Using the unnamed code at the r2SCAN+D4 level, the distance to the site's neighbours, substitution energy and change in volume per atom were obtained for 6 iodine-doped crystals. They are listed below.

| crystal | crystal structure | defect | mean distance to neighbours (Å) | substitution energy (eV) | change in volume (%) |
|---|---|---|---|---|---|
| Li2Se | antifluorite | I-doped, cell of 48 atoms | 2.891 | 2.5 | 2.0 |
| Ga3InSeS3 | P3m1 | I-doped, cell of 32 atoms | 2.840 | 1.7 | 1.7 |
| Cu3PSe4 | Pmn2_1 | I-doped, cell of 32 atoms | 2.690 | 0.8 | 2.8 |
| Cd2TeSe | R3m | I-doped, −1.2% biaxial strain in the (0001) plane, cell of 28 atoms | 3.031 | 0.6 | 1.1 |
| Bi2Te2S | R-3m | I-doped, cell of 35 atoms | 3.249 | 0.1 | 1.3 |
| Sb3Te2 | R-3m | I-doped, cell of 65 atoms | 3.394 | −0.7 | 0.9 |

There is a general tendency for the distance to the site's neighbours to decrease as the change in volume per atom increases. The tendency does not hold for I-doped Li2Se and I-doped Ga3InSeS3. Although I-doped Li2Se has the larger change in volume per atom of the two (2.0 %, 1.7 %), its distance to the site's neighbours of 2.891 Å is larger than the 2.840 Å of I-doped Ga3InSeS3. The largest change in volume per atom belongs to I-doped Cu3PSe4 (2.8 %) and the smallest to I-doped Sb3Te2 (0.9 %). Splitting the table, the 3 crystals that contain tellurium average 1.1 % in change in volume per atom, while the others average 2.2 %.

The defects carry no charge, and the atoms added or removed are exchanged with the pure elements.